Calculated with PBEsol in CP2K 2026.2, the electron affinity, ionisation energy and minimum direct gap of 15 films with (11-20) faces are set out below. The geometries were taken from an earlier relaxation with PBE.

```
crystal	crystal structure	film	electron affinity (eV)	ionisation energy (eV)	minimum direct gap (eV)
LiBiO3(11-20)	R-3c	5.5 Å	6.83	7.188	0.4
La2AgIrSb2(11-20)	R3m	4.7 Å	2.84	3.404	0.6
TaGaC2(11-20)	R3m	6.9 Å	3.64	4.257	0.7
MgPbSeS(11-20)	R3m	6.1 Å	3.83	4.518	0.7
ZnGeN2(11-20)	R3m	6.4 Å	4.97	5.675	0.8
Al3GaPN3(11-20)	P3m1	8.2 Å	3.63	4.605	1.0
CdHgTeS(11-20)	P3m1	8.9 Å	4.28	5.321	1.0
AlAgO2(11-20)	R-3m	7.3 Å	4.08	5.386	1.3
In3SbAsN(11-20)	P3m1	4.2 Å	3.93	5.185	1.3
SrSnSe2(11-20)	R-3m	8.8 Å	2.62	4.112	1.5
LiCuHBr(11-20)	R3m	5.6 Å	2.88	5.160	2.3
AlN(11-20)	wurtzite	6.3 Å	3.26	5.961	2.7
La2LuYO6(11-20)	P3m1	7.6 Å	1.31	4.164	2.9
LaLuO3(11-20)	P3m1	3.8 Å	1.58	4.499	3.0
MgSiO3(11-20)	R3c	9.8 Å	3.58	6.746	3.2
```

Crystals with a higher ionisation energy tend to have a larger electron affinity as well. One departure from the tendency involves LiCuHBr(11-20) and TaGaC2(11-20). Although LiCuHBr(11-20) has the higher ionisation energy of the two, at 5.160 eV against 4.257 eV, its electron affinity of 2.88 eV is smaller than the 3.64 eV of TaGaC2(11-20). The ionisation energy of MgPbSeS(11-20), 4.518 eV, is close to that of LaLuO3(11-20), 4.499 eV. Their electron affinities, however, are 3.83 eV and 1.58 eV. Averaged over the 3 crystals that contain lanthanum, the ionisation energy is 4.022 eV. For the others the mean is 5.343 eV.